The effective electron mass, refractive index and mean nearest-neighbour distance of 9 crystals of three elements were calculated with r2SCAN in the unnamed plane-wave code and are tabulated below.

| crystal | electron mass (mₑ) | long-wavelength refractive index | mean nearest-neighbour distance (Å) |
|---|---|---|---|
| HfSi3O8 (C222) | 1.92 | 1.84 | 1.80 |
| ZrSiO4 (P2_1/c) | 1.03 | 2.08 | 1.82 |
| RbAsF6 (R-3) | 0.86 | 1.40 | 1.89 |
| Mg3ZnF8 (Immm) | 0.54 | 1.43 | 1.99 |
| Ba2Ag2O3 (C2/m) | 0.72 | 2.06 | 2.16 |
| CsZnF3 (cubic perovskite) | 0.42 | 1.63 | 2.28 |
| MgCdS2 (P3m1) | 0.22 | 2.12 | 2.48 |
| Ca2MgSe3 (Cc) | 0.29 | 1.97 | 2.67 |
| Tl2ICl (P4/mmm) | 0.39 | 2.17 | 3.40 |

Of the crystals listed, HfSi3O8 has the largest effective electron mass (1.92 mₑ) and MgCdS2 the smallest effective electron mass (0.22 mₑ). The effective electron mass broadly runs against the mean nearest-neighbour distance: crystals whose mean nearest-neighbour distance is larger mostly have a smaller effective electron mass. Although the mean nearest-neighbour distance of Tl2ICl is larger than that of MgCdS2 (3.40 Å against 2.48 Å), its effective electron mass is larger (0.39 mₑ against 0.22 mₑ). The mean nearest-neighbour distance of HfSi3O8 (1.80 Å) is close to that of ZrSiO4 (1.82 Å), while the effective electron mass is 1.92 mₑ and 1.03 mₑ respectively.